Change in volume per atom and distance to the site's neighbours across lead-doped crystals

The rows hold 10 lead-doped crystals. Their change in volume per atom and distance to the site's neighbours are calculated values, obtained with r2SCAN in VASP.

```json
[
  {"crystal": "Ag2Se", "crystal structure": "P2_12_12_1", "defect": "Pb-doped, cell of 24 atoms", "change in volume (%)": 4.086, "mean distance to neighbours (Å)": 3.22},
  {"crystal": "AlGa5Sb2As4", "crystal structure": "Cm", "defect": "Pb-doped, cell of 24 atoms", "change in volume (%)": 3.899, "mean distance to neighbours (Å)": 2.76},
  {"crystal": "Cu2ZnSnSe4", "crystal structure": "I-42m", "defect": "Pb-doped, cell of 40 atoms", "change in volume (%)": 0.690, "mean distance to neighbours (Å)": 2.71},
  {"crystal": "GaIn3Sb4", "crystal structure": "I-42m", "defect": "Pb-doped, cell of 32 atoms", "change in volume (%)": 2.678, "mean distance to neighbours (Å)": 2.95},
  {"crystal": "Ni3Sn", "crystal structure": "P6_3/mmc", "defect": "Pb-doped, cell of 24 atoms", "change in volume (%)": 0.994, "mean distance to neighbours (Å)": 2.66},
  {"crystal": "AlGa3SbAs3", "crystal structure": "Amm2", "defect": "Pb-doped, cell of 32 atoms", "change in volume (%)": 2.814, "mean distance to neighbours (Å)": 2.79},
  {"crystal": "Cs2AgBiCl6", "crystal structure": "Fm-3m", "defect": "Pb-doped, cell of 40 atoms", "change in volume (%)": 4.154, "mean distance to neighbours (Å)": 2.78},
  {"crystal": "InCuSe2", "crystal structure": "I-42d", "defect": "Pb-doped, cell of 32 atoms", "change in volume (%)": 5.146, "mean distance to neighbours (Å)": 2.91},
  {"crystal": "NaBi2", "crystal structure": "cubic Laves", "defect": "Pb-doped, cell of 24 atoms", "change in volume (%)": 0.068, "mean distance to neighbours (Å)": 3.28},
  {"crystal": "GaIn3As4", "crystal structure": "R3m", "defect": "Pb-doped, cell of 32 atoms", "change in volume (%)": 2.640, "mean distance to neighbours (Å)": 2.78}
]
```

The change in volume per atom ranges from 0.068 % for Pb-doped NaBi2 to 5.146 % for Pb-doped InCuSe2. No clear link between change in volume per atom and distance to the site's neighbours appears here.